**Point defects in crystals that contain silver: substitution energy, change in volume per atom and distance to the site's neighbours**

The table below gathers 15 point defects in crystals that contain silver and gives their substitution energy, change in volume per atom and distance to the site's neighbours, all calculated with PBEsol in VASP.

| crystal | crystal structure | defect | substitution energy (eV) | change in volume (%) | mean distance to neighbours (Å) |
|---|---|---|---|---|---|
| LaAgPb5 | P4/mmm | Hf-doped, cell of 28 atoms | 2.93 | -1.46 | 3.36 |
| Cs2AgBiBr6 | Fm-3m | Te-doped, cell of 30 atoms | 2.43 | 0.46 | 2.81 |
| Al2CuAg | P4mm | Au-doped, cell of 32 atoms | -0.48 | 0.03 | 2.78 |
| Li2AgP | P6_3/mmc | Mn-doped, cell of 24 atoms | 0.77 | -1.42 | 2.65 |
| AlAgO2 | P6_3/mmc | Si-doped, cell of 32 atoms | 1.80 | 0.38 | 1.83 |
| InAgAu | half-Heusler | Sn-doped, cell of 24 atoms | -0.06 | 0.00 | 2.74 |
| AlCoAg | P3m1 | Cd-doped, cell of 27 atoms | -0.08 | 1.34 | 2.85 |
| Ag2BrCl | R-3m | Pb-doped, cell of 28 atoms | 0.07 | 3.44 | 2.95 |
| CsRbInAgBr6 | F-43m | Mg-doped, cell of 40 atoms | -2.60 | 0.49 | 2.66 |
| NaAgCl2 | P3m1 | Zn-doped, cell of 36 atoms | 0.58 | 0.34 | 2.74 |
| LiTa2AgO6 | R3 | W-doped, cell of 40 atoms | 3.21 | -0.09 | 1.95 |
| CuAg | R-3m | Cd-doped, cell of 32 atoms | -0.37 | 1.70 | 2.81 |
| Ba2Ag2CS | P-6m2 | As-doped, cell of 24 atoms | -4.15 | 3.69 | 2.76 |
| AgAuF4 | I4/mcm | Pb-doped, cell of 24 atoms | -2.84 | 2.56 | 2.51 |
| SrAg2Ge2 | I4/mmm | Ba-doped, cell of 25 atoms | 0.04 | 1.24 | 3.44 |

The substitution energy and the change in volume per atom tend to pull in opposite directions: where the substitution energy is higher, the change in volume per atom is usually smaller. Not every crystal follows suit. Although Pb-doped Ag2BrCl exceeds Au-doped Al2CuAg in substitution energy, with 0.07 eV against -0.48 eV, its change in volume per atom of 3.44 % is larger than that of Au-doped Al2CuAg, which is 0.03 %. Of all the crystals listed, W-doped LiTa2AgO6 has the highest substitution energy, namely 3.21 eV, and As-doped Ba2Ag2CS the lowest, namely -4.15 eV.

These are neutral defects, and their energies are measured against the pure elements with which atoms are exchanged.